Calculated minimum direct gaps of crystals that contain selenium

I ran TASK calculations in VASP for 10 crystals that contain selenium, and the table gives the resulting minimum direct gaps. The geometries used here come from an earlier relaxation with r2SCAN+rVV10. The mean atomic mass is not a result of the calculations. It follows directly from the formula.

\begin{tabular}{lrr}
\hline
crystal & minimum direct gap (eV) & mean atomic mass (u) \\
\hline
Ga2Se3 (Pnma) & 2.21 & 75 \\
Sb2Se3 (Pnma) & 1.63 & 96 \\
PbSe (P4/nmm) & 1.44 & 143 \\
Sn2TeSe (Pmn2\_1) & 1.43 & 111 \\
Pb2TeSe (Pmn2\_1) & 1.43 & 155 \\
As2Se3 (Pnma) & 1.30 & 77 \\
Ge2TeSe (Pmc2\_1) & 1.25 & 88 \\
Sc2Se3 (Pnma) & 0.81 & 65 \\
GeBi2Se4 (R3m) & 0.58 & 115 \\
W2Te2SeS (P3m1) & 0.18 & 122 \\
\hline
\end{tabular}

In this set of crystals, the minimum direct gap and the mean atomic mass do not appear to be related in any clear way. Of the crystals listed, Ga2Se3 has the largest minimum direct gap, at 2.21 eV, while W2Te2SeS has the smallest, at 0.18 eV.